Calculated mean nearest-neighbour distance and surface energy of films that contain lanthanum

This table gives the mean nearest-neighbour distance and surface energy of 11 films that contain lanthanum. The figures were calculated, using PET-MAD-S 1.6 within UPET 0.3.1.

```
crystal         crystal structure    film  mean nearest-neighbour distance (Å)  surface energy (J/m²)
LaAlO3(11-20)                R-3c   8.1 Å                                 1.96                  1.593
LaCoO3(11-20)                R-3c  10.8 Å                                 1.98                  1.486
LaRhO3(001)                  Pnma   8.1 Å                                 2.08                  1.523
LaNi2Ge2(100)              I4/mmm   4.2 Å                                 2.40                  1.292
LaPt2Si2(110)              P4/nmm   4.3 Å                                 2.52                  1.284
LaAlSi2(11-20)              P-3m1   4.2 Å                                 2.59                  1.031
LaAl3Cu(100)                 I4mm  10.6 Å                                 2.60                  1.321
LaAl3Ag(100)                 I4mm  10.9 Å                                 2.71                  1.195
LaAu3(0001)              P6_3/mmc   9.4 Å                                 2.95                  0.992
LaAu(110)               CsCl type  15.8 Å                                 3.12                  0.771
LaMgHg2(110)              Heusler   7.9 Å                                 3.13                  0.758
```

The surface energy ranges from 0.758 J/m² for LaMgHg2(110) up to 1.593 J/m² for LaAlO3(11-20). As a general trend, a crystal with a larger mean nearest-neighbour distance tends to have a lower surface energy. One case running against this is LaAl3Cu(100), whose mean nearest-neighbour distance (2.60 Å) exceeds that of LaPt2Si2(110) (2.52 Å) while its surface energy (1.321 J/m²) is higher than that of LaPt2Si2(110) (1.284 J/m²). Of the crystals in the table, 3 contain oxygen. Their surface energy averages 1.534 J/m², against 1.081 J/m² for the others.